For 8 films that contain potassium, the band gap, mean nearest-neighbour distance and surface energy were calculated with PBE. The calculations were performed with VASP, and the results are collected in the table.

```
crystal           crystal structure    film  band gap (eV)  mean nearest-neighbour distance (Å)  surface energy (J/m²)
KLuS2(11-20)                   R-3m   6.0 Å          1.907                                 2.75                    0.7
K2CuAs(010)                    Cmcm  19.1 Å          0.000                                 2.83                    0.6
K2Sn2SbAs(11-20)               P3m1   8.7 Å          0.660                                 2.96                    0.3
K2Pb2SbP(11-20)                P3m1   6.7 Å          0.527                                 2.98                    0.3
KGdSeO(11-20)                   R3m   7.7 Å          1.929                                 2.45                    0.2
KNaCl2(11-20)                  R-3m   4.3 Å          4.555                                 2.75                    0.2
Cs2KScCl6(110)                Fm-3m  11.7 Å          3.705                                 2.79                    0.2
KIO4(001)                    I4_1/a   6.5 Å          2.606                                 1.98                    0.1
```

The surface energies and band gaps in the table are broadly anticorrelated: crystals with a higher surface energy mostly show a smaller band gap. Counter to this tendency, the band gap of KLuS2(11-20) (1.907 eV) is larger than that of K2Pb2SbP(11-20) (0.527 eV), even though the surface energy of KLuS2(11-20) is higher (0.7 J/m² vs 0.3 J/m²). Of the crystals listed, KNaCl2(11-20) has the largest band gap (4.555 eV) and K2CuAs(010) the smallest band gap (0.000 eV).